Table: minimum direct gaps of crystals that contain oxygen

We calculated minimum direct gaps for 16 crystals that contain oxygen. The method was mBJ and the program was VASP 6.6.1. The results are collected in the table below. The crystal structures were relaxed beforehand with r2SCAN, a different method from the one used for these values. The mean atomic mass is not a calculated result. It follows directly from the formula of each crystal.

| crystal | structure | minimum direct gap (eV) | mean atomic mass (u) |
|---|---|---|---|
| BiOF | Fddd | 4.440 | 81 |
| MgHg2O3 | P3m1 | 0.145 | 79 |
| Lu3Y3Ta2O14 | C2 | 4.659 | 63 |
| HfSnO4 | Pnc2 | 4.648 | 60 |
| Ba2ZrSnO6 | P4/mmm | 3.995 | 58 |
| In2O3 | Pbcn | 2.903 | 56 |
| BaTi2PbO6 | P4/mmm | 2.577 | 54 |
| BaSrZr2O6 | P4/mmm | 4.574 | 50 |
| SnO2 | Pbcn | 2.938 | 50 |
| WMoO6 | Imma | 1.042 | 47 |
| GaInO3 | R32 | 3.861 | 47 |
| KSrZrNbO6 | P4/nmm | 1.823 | 41 |
| AlInO3 | R-3 | 4.626 | 38 |
| MnGeO3 | R-3 | 3.198 | 35 |
| CaZnO2 | R3m | 3.657 | 34 |
| MgSiO3 | P2_1/c | 7.043 | 20 |

The minimum direct gap does not follow the mean atomic mass in any obvious way. Neither one rises or falls with the other across the table. Of all the crystals here, MgSiO3 has the largest minimum direct gap, with 7.043 eV. The smallest minimum direct gap is found for MgHg2O3, with 0.145 eV.